## Crystals of space group R3 that contain oxygen compared by band gaps

Using VASP 6.6.1 with HSE03, band gaps were calculated for 9 crystals of space group R3 that contain oxygen. The table gives the results. The crystal structures were relaxed beforehand with PBE. No calculation lies behind the mean atomic mass. It is fixed by the composition in the formula.

```
crystal    band gap (eV)  mean atomic mass (u)
TiAl3O6            0.000                 22.48
Sc2AlGaO6          5.930                 28.26
Na2TiWO6           3.292                 37.37
TiFe2PbO6          2.291                 46.28
GaFeSb2O6          2.598                 46.51
KLiTa2O6           3.810                 50.39
LiTa2CuO6          2.216                 52.84
LiTa2AgO6          3.514                 57.27
LiTa2AuO6          2.737                 66.18
```

The band gap ranges from 0.000 eV for TiAl3O6 to 5.930 eV for Sc2AlGaO6. For these entries, mean atomic mass and band gap appear unrelated. Averaged over the 3 crystals that contain titanium, the band gap is 1.861 eV, against 3.467 eV for the rest. The series LiTa2CuO6 2.216 eV, LiTa2AgO6 3.514 eV, LiTa2AuO6 2.737 eV follows one element down its group, and the band gap goes up and down.